Computed lattice parameter b, lattice parameter a and density of crystals of space group Pmm2 that contain tungsten

For 8 crystals of space group Pmm2 that contain tungsten, the lattice parameter b, lattice parameter a and density were obtained from revTPSS calculations carried out in VASP, and the results are compiled below.

```json
[
  {"crystal": "WMoN2", "b (Å)": 2.878, "a (Å)": 2.85, "density (g/cm³)": 12.613},
  {"crystal": "TaWC2", "b (Å)": 2.958, "a (Å)": 2.86, "density (g/cm³)": 14.901},
  {"crystal": "NbWC2", "b (Å)": 2.961, "a (Å)": 2.86, "density (g/cm³)": 11.407},
  {"crystal": "HfWC2", "b (Å)": 3.036, "a (Å)": 2.86, "density (g/cm³)": 13.967},
  {"crystal": "ZrWC2", "b (Å)": 3.050, "a (Å)": 2.87, "density (g/cm³)": 10.595},
  {"crystal": "Al3Ru2W3", "b (Å)": 4.349, "a (Å)": 3.08, "density (g/cm³)": 12.008},
  {"crystal": "PtIrW2", "b (Å)": 4.441, "a (Å)": 2.74, "density (g/cm³)": 21.242},
  {"crystal": "AgIrW2", "b (Å)": 4.479, "a (Å)": 2.75, "density (g/cm³)": 18.406}
]
```

Crystals with a higher density tend to show a smaller lattice parameter a. An exception is provided by TaWC2 and WMoN2: TaWC2 has the higher density (14.901 g/cm³ against 12.613 g/cm³), yet its lattice parameter a is larger (2.86 Å against 2.85 Å). The mean density is 12.718 g/cm³ for the 4 members that contain carbon and 16.067 g/cm³ for the remainder of the set. The densities range from 10.595 g/cm³ for ZrWC2 to 21.242 g/cm³ for PtIrW2.